### Volume per atom and Fermi velocity of crystals of space group Pmmm that contain gallium from calculation

For 11 crystals of space group Pmmm that contain gallium, the volume per atom and Fermi velocity given below were calculated with PBEsol using GPAW.

```
crystal	volume per atom (Å³)	mean Fermi velocity (×10⁵ m/s)
TiMnGa2	14.13	3.2
Ti2AlGa	15.49	3.3
ScZrGa2	18.11	3.4
ScNbGa2	16.86	4.1
ScTaGa2	16.88	4.2
Nb2GaRh	15.54	4.7
Ta2AlGa	16.29	5.7
GaCu3	12.27	9.9
AlGaCu	16.04	10.3
GaCdCu	17.72	10.5
ZnGaCu	15.67	10.8
```

Of all entries, ScZrGa2 has the largest volume per atom (18.11 Å³) and GaCu3 has the smallest (12.27 Å³). The volume per atom and the Fermi velocity vary here without a clear connection. Of the crystals listed, 3 contain scandium. Their mean volume per atom is 17.28 Å³, compared with 15.39 Å³ for the others.